# Mean nearest-neighbour distance and surface energy computed for films with (100) faces

For 18 films with (100) faces, the mean nearest-neighbour distance and surface energy were calculated with PET-MAD-S 1.6 in UPET 0.3.1 and collected in the table below.

| crystal | crystal structure | film | mean nearest-neighbour distance (Å) | surface energy (J/m²) |
|---|---|---|---|---|
| SrLaBi(100) | I4/mmm | 7.3 Å | 3.388 | 0.698 |
| MgCdF4(100) | Cmmm | 13.9 Å | 2.022 | 0.714 |
| CaMg2Sn2S5(100) | I4/mmm | 6.0 Å | 2.639 | 0.777 |
| SiO2(100) | rutile | 16.9 Å | 1.743 | 1.266 |
| Al2Cu(100) | C2/m | 4.0 Å | 2.504 | 1.325 |
| HfO2(100) | P4_2/mnm | 7.3 Å | 2.003 | 1.601 |
| TiGe2(100) | Fddd | 6.3 Å | 2.515 | 1.601 |
| Ga5W2(100) | P4/mbm | 13.6 Å | 2.612 | 1.676 |
| Si3GeC2(100) | I-4m2 | 4.9 Å | 1.938 | 1.683 |
| ZrAl3(100) | I4/mmm | 6.0 Å | 2.816 | 1.751 |
| Ti4NbN5(100) | I4/m | 6.8 Å | 2.002 | 1.841 |
| HfTi3(100) | Imm2 | 7.5 Å | 2.828 | 2.080 |
| ZrHfCu(100) | I4mm | 9.5 Å | 2.749 | 2.116 |
| OsS2(100) | Pnnm | 4.5 Å | 2.227 | 2.164 |
| NbAs(100) | I4_1md | 6.9 Å | 2.562 | 2.359 |
| NbNi3(100) | Pmmn | 8.4 Å | 2.497 | 2.443 |
| ZrTiN(100) | Pmn2_1 | 6.4 Å | 2.036 | 2.459 |
| Ta2NbW5(100) | I4/mmm | 6.8 Å | 2.714 | 3.149 |

No clear relation between the mean nearest-neighbour distance and the surface energy appeared in this table. No crystal in the table exceeded SrLaBi(100) in mean nearest-neighbour distance, which came to 3.388 Å, and none fell below SiO2(100), at 1.743 Å.